Band gap and effective electron mass of crystals of space group Pna2_1

Here are the calculated band gap and effective electron mass of 14 crystals of space group Pna2_1. Method: PBE, run in VASP. Unlike the other columns, the mean atomic mass follows directly from the formula.

```
crystal  mean atomic mass (u)  band gap (eV)  electron mass (mₑ)
SiO2                     20.0           5.61                 0.5
Al2O3                    20.4           4.83                 0.4
MgGeN2                   31.2           2.64                 0.2
TiZnO3                   32.2           2.81                 1.8
ScGaN2                   35.7           3.18                 0.6
RbAlO2                   36.1           3.74                 0.4
InAlN2                   42.5           1.52                 0.2
CrInO3                   43.0           0.50                 0.3
ScInN2                   46.9           1.96                 0.5
ZnGeP2                   50.0           0.97                 0.4
MgSiAs2                  50.6           1.38                 0.4
CdP2                     58.1           1.42                 0.5
CdAs2                    87.4           0.79                 0.2
CdSb2                   118.6           0.55                 0.1
```

Across the table, the band gap ranges from 0.50 eV for CrInO3 to 5.61 eV for SiO2. Where the mean atomic mass is higher, the band gap is usually smaller. Compare CdP2 and CrInO3. CdP2 has a higher mean atomic mass (58.1 u, against 43.0 u for CrInO3), but a larger band gap (1.42 eV, against 0.50 eV).